The lattice parameters a shown for the following 7 crystals of space group P3m1 that contain nitrogen were obtained by calculation, with PBE+D3(BJ) as the method and the unnamed code as the code. The column for mean atomic mass needs no calculation, since the formula determines it.

| crystal | a (Å) | mean atomic mass (u) |
|---|---|---|
| B4PN3 | 2.5456 | 14.53 |
| SiPbN2 | 3.1202 | 65.82 |
| Al4SbN3 | 3.1558 | 33.96 |
| Ga4PN3 | 3.2095 | 43.99 |
| TiPbN2 | 3.3337 | 70.77 |
| HfPbN2 | 3.4942 | 103.43 |
| ZrPbN2 | 3.5189 | 81.61 |

On the whole, the lattice parameter a and the mean atomic mass rise together: a larger lattice parameter a mostly goes with a higher mean atomic mass. The trend does not hold for Al4SbN3 and SiPbN2. Although Al4SbN3 has a larger lattice parameter a (3.1558 Å versus 3.1202 Å), its mean atomic mass is lower, at 33.96 u compared with 65.82 u. Consider TiPbN2 3.3337 Å, ZrPbN2 3.5189 Å, HfPbN2 3.4942 Å. A single element moves down its group, yet the lattice parameter a does not change in one direction only.